# Crystals that contain manganese, computed formation energy, elastic constant C13 and bulk modulus

The table lists formation energy, elastic constant C13 and bulk modulus for 13 crystals that contain manganese. All values were calculated with PET-OMat-S in UPET.

\begin{tabular}{lrrr}
\hline
crystal & formation energy (eV/atom) & C13 (GPa) & bulk modulus (GPa) \\
\hline
Mn6AlCuC2 (P4/mmm) & -0.1166 & 59 & 130.6 \\
Mn3Co3AsP2 (P-62m) & -0.4917 & 127 & 168.4 \\
MnFe2Ni8Pd (P4mm) & -0.0887 & 109 & 143.1 \\
MnCrSeS (P3m1) & -0.4199 & 36 & 50.3 \\
Mn2ZnAl (P4/mmm) & -0.1364 & 65 & 103.0 \\
Mn2Co3Ni2 (I4mm) & 0.0165 & 58 & 96.3 \\
MnCrTe2 (P4/mmm) & -0.0463 & 21 & 51.4 \\
Y2MnFePb2 (P-4m2) & -0.1496 & 49 & 64.8 \\
MnAl2ReSi2 (P-4m2) & -0.2421 & 92 & 140.5 \\
MnFe2 (P-3m1) & 0.0626 & 108 & 188.1 \\
KMnRuAs2 (I-4m2) & -0.3805 & 30 & 39.8 \\
MnNi9Pt2 (P4/mmm) & -0.0843 & 154 & 191.1 \\
V2MnCoSb2 (R3m) & -0.1557 & 85 & 119.0 \\
\hline
\end{tabular}

MnNi9Pt2 has the highest elastic constant C13 in the table, 154 GPa. The lowest elastic constant C13 belongs to MnCrTe2, with 21 GPa. Sorted by bulk modulus, the crystals show a mostly rising elastic constant C13. A crystal with a higher bulk modulus usually has a higher elastic constant C13.

Mn6AlCuC2 and Mn2ZnAl break the trend. The bulk modulus is higher for Mn6AlCuC2 (130.6 GPa) than for Mn2ZnAl (103.0 GPa). The elastic constant C13 is lower for Mn6AlCuC2 (59 GPa) than for Mn2ZnAl (65 GPa). Split the table by whether the crystals contain nickel. The 3 that do have a mean elastic constant C13 of 107 GPa. The others have a mean of 67 GPa.